In the table, 11 crystals of space group P2_1/c that contain sulfur are listed together with their formation energy and band gap, obtained from r2SCAN calculations performed in GPAW. Unlike the other columns, the mean atomic mass is obtained directly from the composition.

```json
[
  {"crystal": "NaHSO4", "formation energy (eV/atom)": -1.59, "mean atomic mass (u)": 17, "band gap (eV)": 6.6},
  {"crystal": "SiS2O6", "formation energy (eV/atom)": -1.60, "mean atomic mass (u)": 21, "band gap (eV)": 5.9},
  {"crystal": "GeS2O6", "formation energy (eV/atom)": -1.29, "mean atomic mass (u)": 26, "band gap (eV)": 3.8},
  {"crystal": "RbBS3", "formation energy (eV/atom)": -0.87, "mean atomic mass (u)": 38, "band gap (eV)": 2.7},
  {"crystal": "ZnCuS4", "formation energy (eV/atom)": -0.36, "mean atomic mass (u)": 43, "band gap (eV)": 0.0},
  {"crystal": "LuScAl2S6", "formation energy (eV/atom)": -1.62, "mean atomic mass (u)": 47, "band gap (eV)": 1.2},
  {"crystal": "ZrS2", "formation energy (eV/atom)": -1.79, "mean atomic mass (u)": 52, "band gap (eV)": 1.0},
  {"crystal": "SrSnS2", "formation energy (eV/atom)": -1.50, "mean atomic mass (u)": 68, "band gap (eV)": 1.5},
  {"crystal": "BaSnS2", "formation energy (eV/atom)": -1.51, "mean atomic mass (u)": 80, "band gap (eV)": 2.0},
  {"crystal": "BaPbS2", "formation energy (eV/atom)": -1.56, "mean atomic mass (u)": 102, "band gap (eV)": 2.0},
  {"crystal": "Pt5S4", "formation energy (eV/atom)": -0.43, "mean atomic mass (u)": 123, "band gap (eV)": 0.0}
]
```

When the crystals are compared in pairs, the one with the higher mean atomic mass usually has the smaller band gap. Compare BaPbS2 and ZnCuS4: the mean atomic mass is higher for BaPbS2 (102 u against 43 u), whereas the band gap of BaPbS2 is larger (2.0 eV against 0.0 eV). This does not follow the tendency. Averaged over the 3 crystals that contain oxygen, the band gap is 5.4 eV. For the remaining crystals the mean is 1.3 eV.